Calculations with HSE06@PBE in GPAW were carried out for 9 sheets that contain hydrogen. The table gives the resulting minimum direct gap and ionisation energy. The crystal structures used in these calculations had previously been relaxed with r2SCAN+D3(BJ).

| crystal | form | minimum direct gap (eV) | ionisation energy (eV) |
|---|---|---|---|
| AlHO2 | 4 layers | 6.07 | 6.99 |
| CdH2O2 | 4 layers | 3.51 | 5.56 |
| CaH2O2 | single layer | 5.38 | 6.34 |
| ZnCdH4O4 | 2 layers | 3.97 | 5.41 |
| MgCdH4O4 | single layer | 4.27 | 5.51 |
| SnH4N2F2 | 2 layers | 4.84 | 6.81 |
| SiH | 2 layers | 3.03 | 5.52 |
| LiHO | 4 layers | 5.51 | 6.34 |
| Mg2H2O3 | single layer | 4.25 | 5.11 |

- In general, the minimum direct gap is larger where the ionisation energy is higher, with some exceptions.
- Not every pair follows the trend, however. SiH has a higher ionisation energy than Mg2H2O3, with 5.52 eV compared with 5.11 eV, but its minimum direct gap of 3.03 eV is smaller than the 4.25 eV of Mg2H2O3.
- The largest minimum direct gap in the table belongs to AlHO2 (6.07 eV), the smallest to SiH (3.03 eV).